The density and volume per atom in this table come from PBE calculations in VASP and cover 13 crystals that contain gallium. The mean atomic mass column comes from the chemical formula alone.

| crystal | density (g/cm³) | volume per atom (Å³) | mean atomic mass (u) |
|---|---|---|---|
| GaAlN2 (P-4m2) | 4.627 | 11.19 | 31.18 |
| GaC2 (Pn-3m) | 3.485 | 14.89 | 31.25 |
| Al2GaP3 (P4mm) | 3.510 | 17.08 | 36.10 |
| GaN (CsCl type) | 6.736 | 10.32 | 41.87 |
| BeGa2 (P6/mmm) | 5.271 | 15.59 | 49.49 |
| Ga2C (I4/mmm) | 6.155 | 13.62 | 50.49 |
| Ga2SnO3 (P-3m1) | 5.756 | 14.72 | 51.03 |
| Ga5InP6 (Pm) | 4.129 | 21.76 | 54.11 |
| GaInO2 (P4/mmm) | 6.947 | 12.94 | 54.14 |
| Ga4As3N (Pm-3m) | 6.151 | 17.47 | 64.71 |
| La3GaN4 (P3m1) | 5.681 | 19.82 | 67.81 |
| Ga3In2 (I4/mmm) | 5.871 | 24.82 | 87.76 |
| TaGaGeSe (P4/mmm) | 8.413 | 19.85 | 100.57 |

I see a general tendency for a higher mean atomic mass to go with a larger volume per atom. One case against the trend: for GaInO2 the mean atomic mass is 54.14 u and the volume per atom is 12.94 Å³, for Al2GaP3 the mean atomic mass is 36.10 u and the volume per atom is 17.08 Å³. The higher mean atomic mass here comes with the smaller volume per atom. I expect the densities here to be slightly low, since PBE usually gives volumes a little above the measured ones.